## Properties of crystals that contain sodium: volume per atom and band gap

For 13 crystals that contain sodium, the volume per atom and band gap were calculated with PBE, using VASP, and are collected in the table. Volumes from PBE are usually slightly larger than measured ones, so the densities are slightly too low.

<table>
<tr><th>crystal</th><th>structure</th><th>volume per atom (Å³)</th><th>band gap (eV)</th></tr>
<tr><td>NaSc2AgTe3Se</td><td>P4/mmm</td><td>25.6</td><td>0.00</td></tr>
<tr><td>Na2TaNbS6</td><td>Fm-3m</td><td>22.6</td><td>0.00</td></tr>
<tr><td>Na2OsS4</td><td>P-62m</td><td>20.6</td><td>0.00</td></tr>
<tr><td>K3NaPb8</td><td>P3m1</td><td>35.8</td><td>0.00</td></tr>
<tr><td>NaTlO2</td><td>R-3m</td><td>14.1</td><td>0.60</td></tr>
<tr><td>Na3CoO3</td><td>I-43m</td><td>15.8</td><td>0.69</td></tr>
<tr><td>NaGeN</td><td>P6_3mc</td><td>14.6</td><td>1.48</td></tr>
<tr><td>CsNaH2O2</td><td>Pm</td><td>19.8</td><td>2.46</td></tr>
<tr><td>NaBO2</td><td>Amm2</td><td>11.5</td><td>2.58</td></tr>
<tr><td>NaC</td><td>I4_1/acd</td><td>18.1</td><td>3.40</td></tr>
<tr><td>NaLi3H4</td><td>Pm-3m</td><td>9.8</td><td>3.47</td></tr>
<tr><td>NaLi3Nb4O12</td><td>R3</td><td>11.9</td><td>3.94</td></tr>
<tr><td>KNa3F4</td><td>Pm-3m</td><td>15.2</td><td>5.47</td></tr>
</table>

The largest volume per atom in the table is found for K3NaPb8 (35.8 Å³), the smallest for NaLi3H4 (9.8 Å³). In general, the band gap is smaller where the volume per atom is larger.

One exception is given by NaC and NaTlO2, with values of volume per atom of 18.1 Å³ and 14.1 Å³ and values of band gap of 3.40 eV and 0.60 eV. Here the crystal with the larger volume per atom, NaC, has the larger band gap. Against the tendency as well, a band gap of 5.47 eV is computed for KNa3F4, which is larger than the 2.58 eV of NaBO2, although the volume per atom of KNa3F4 (15.2 Å³) is larger than that of NaBO2 (11.5 Å³).